# Volume per atom and density of crystals of space group P6_3/mcm: Calculated Values

Calculated with PET-MAD-S 1.6 in UPET 0.3.1, the volume per atom and density of 9 crystals of space group P6_3/mcm are collected in the table below. The mean atomic mass is not a calculated result but follows from the formula.

<table>
<tr><th>crystal</th><th>volume per atom (Å³)</th><th>mean atomic mass (u)</th><th>density (g/cm³)</th></tr>
<tr><td>Zr5Bi4</td><td>23.92</td><td>143.56</td><td>10.0</td></tr>
<tr><td>La5Pb3</td><td>35.22</td><td>164.52</td><td>7.8</td></tr>
<tr><td>Hf5CuSn3</td><td>20.26</td><td>145.79</td><td>12.0</td></tr>
<tr><td>Zr5AlSn3</td><td>21.53</td><td>93.25</td><td>7.2</td></tr>
<tr><td>Zr5Sb4</td><td>22.36</td><td>104.80</td><td>7.8</td></tr>
<tr><td>Li2AgF3</td><td>10.78</td><td>29.79</td><td>4.6</td></tr>
<tr><td>Li2CO3</td><td>8.02</td><td>12.31</td><td>2.5</td></tr>
<tr><td>Nb5N6</td><td>11.14</td><td>49.87</td><td>7.4</td></tr>
<tr><td>La5Sn3</td><td>34.42</td><td>131.33</td><td>6.3</td></tr>
</table>

At 35.22 Å³, the volume per atom of La5Pb3 is the largest in the set, and at 8.02 Å³, that of Li2CO3 is the smallest. The mean atomic mass and the volume per atom mostly rise together across the table. The tendency fails for Hf5CuSn3 and Zr5Sb4. Although Hf5CuSn3 has the higher mean atomic mass, 145.79 u against 104.80 u, its volume per atom of 20.26 Å³ is smaller than the 22.36 Å³ of Zr5Sb4.